Calculated volume per atom and band gap: crystals that contain tellurium

This table gives calculated values of the volume per atom and band gap for 10 crystals that contain tellurium. All values come from PBEsol calculations run in Quantum ESPRESSO 7.5.

| crystal | structure | volume per atom (Å³) | band gap (eV) |
|---|---|---|---|
| Mg2ZnCdTe4 | Pm | 32.2 | 1.2 |
| Mg3Zn2CdTe6 | P3m1 | 31.7 | 1.1 |
| Al2CdTe4 | I-4 | 31.6 | 1.6 |
| Cd5Te2SeS2 | R3m | 29.1 | 0.0 |
| Pb4TeSe2S | C2/m | 28.8 | 0.3 |
| PtTe | P4_2/mmc | 26.4 | 0.0 |
| MgMnTe2 | P-3m1 | 24.6 | 0.0 |
| K2Ga2TeSO2 | Pmm2 | 22.7 | 0.0 |
| Ge2TeS | P4/mmm | 22.7 | 0.0 |
| PtTeSe | P3m1 | 21.8 | 0.0 |

As a tendency, a crystal with a larger band gap also has a larger volume per atom. Al2CdTe4 and Mg2ZnCdTe4 go against this tendency. The band gap is 1.6 eV for Al2CdTe4 and 1.2 eV for Mg2ZnCdTe4, so it is larger for Al2CdTe4, but the volume per atom of Al2CdTe4 is smaller: 31.6 Å³ compared with 32.2 Å³. If you split the table into the 4 crystals that contain cadmium and the rest, the mean volume per atom is 31.2 Å³ for the first group and 24.5 Å³ for the second. The volume per atom ranges from 21.8 Å³ for PtTeSe to 32.2 Å³ for Mg2ZnCdTe4.